For 15 point defects in crystals that contain silicon, the table reports the maximum gap near the Fermi level and distance to the site's neighbours. All entries come from r2SCAN calculations that we run in VASP 6.6.1.

| crystal | crystal structure | defect | max. gap near the Fermi level (eV) | mean distance to neighbours (Å) |
|---|---|---|---|---|
| KAlSiO4 | P6_3 | 12.5% N | 3.855 | 1.762 |
| SiC | R3m | 3.12% Ga | 1.919 | 1.994 |
| Si5SnN8 | Pm | 4.17% O | 1.753 | 1.684 |
| Si7SnC8 | Pm | 12.5% N | 1.669 | 1.914 |
| SiTe2 | – | Al-doped, sheet, cell of 24 atoms | 1.579 | 2.625 |
| Si2GeSnO8 | Pm | 12.5% F | 1.482 | 2.181 |
| HfSiC2 | R3m | Bi-doped, +2.25% biaxial strain in the (0001) plane, cell of 28 atoms | 1.407 | 2.286 |
| CdSiAs2 | I-42d | Zn-doped, cell of 32 atoms | 1.115 | 2.522 |
| Si3Ge2 | Cm | As-doped, cell of 30 atoms | 0.677 | 2.457 |
| Si3Ge | Pmma | 25% P | 0.653 | 2.330 |
| SiGe | C2/m | 5.56% Sb | 0.652 | 2.593 |
| SiGe3 | R3m | P-doped, cell of 28 atoms | 0.552 | 2.377 |
| Si | C2/m | 3.12% Ga | 0.526 | 2.423 |
| Cu2HgSiTe4 | I-42m | B-doped, cell of 32 atoms | 0.319 | 2.318 |
| RuSi | P2_13 | Ge-doped, cell of 32 atoms | 0.254 | 2.741 |

With 2.741 Å, Ge-doped RuSi reaches the largest distance to the site's neighbours of the set. Si5SnN8 with 4.17% O marks the other end with 1.684 Å. The distance to the site's neighbours and the maximum gap near the Fermi level run in opposite directions: where the distance to the site's neighbours is larger, the maximum gap near the Fermi level is usually smaller.

One exception is Al-doped SiTe2: its distance to the site's neighbours is larger than that of B-doped Cu2HgSiTe4 (2.625 Å against 2.318 Å), yet its maximum gap near the Fermi level is larger (1.579 eV against 0.319 eV). The 3 crystals that contain tin have a mean distance to the site's neighbours of 1.926 Å, and the remaining ones a mean distance to the site's neighbours of 2.369 Å.